This table covers mean nearest-neighbour distance and surface energy for 10 films with (10-10) faces. The numbers come from calculations. They were run in SevenNet with SevenNet-0.

| crystal | crystal structure | film | mean nearest-neighbour distance (Å) | surface energy (J/m²) |
|---|---|---|---|---|
| HfTa2C3(10-10) | P-3m1 | 8.3 Å | 2.126 | 3.4 |
| Sc2GaN3(10-10) | P-3m1 | 10.8 Å | 2.082 | 2.3 |
| TaN(10-10) | NiAs type | 12.5 Å | 2.192 | 1.4 |
| BeO(10-10) | wurtzite | 11.7 Å | 1.606 | 1.2 |
| NbN(10-10) | NiAs type | 10.3 Å | 2.177 | 1.2 |
| TaMoN2(10-10) | P-3m1 | 5.0 Å | 2.102 | 1.1 |
| CrPdSb2(10-10) | P-3m1 | 14.1 Å | 2.719 | 0.6 |
| TiSe(10-10) | NiAs type | 5.8 Å | 2.589 | 0.4 |
| CuSe(10-10) | NiAs type | 10.1 Å | 2.529 | 0.3 |
| BaMg2(10-10) | P6_3/mmc | 17.0 Å | 3.369 | 0.2 |

Among these crystals, HfTa2C3(10-10) has the highest surface energy. BaMg2(10-10) has the lowest one. The mean nearest-neighbour distance and the surface energy tend to move in opposite directions. A larger mean nearest-neighbour distance usually comes with a lower surface energy. HfTa2C3(10-10) and BeO(10-10) break this trend. HfTa2C3(10-10) has the larger mean nearest-neighbour distance of the two, 2.126 Å against 1.606 Å. Yet its surface energy is higher: 3.4 J/m² against 1.2 J/m². A similar mean nearest-neighbour distance does not mean a similar surface energy. HfTa2C3(10-10) has 2.126 Å and TaMoN2(10-10) has 2.102 Å. Yet their surface energy values are 3.4 J/m² and 1.1 J/m². 3 of the crystals contain tantalum. Their mean surface energy is 2.0 J/m². For the others it is 0.9 J/m².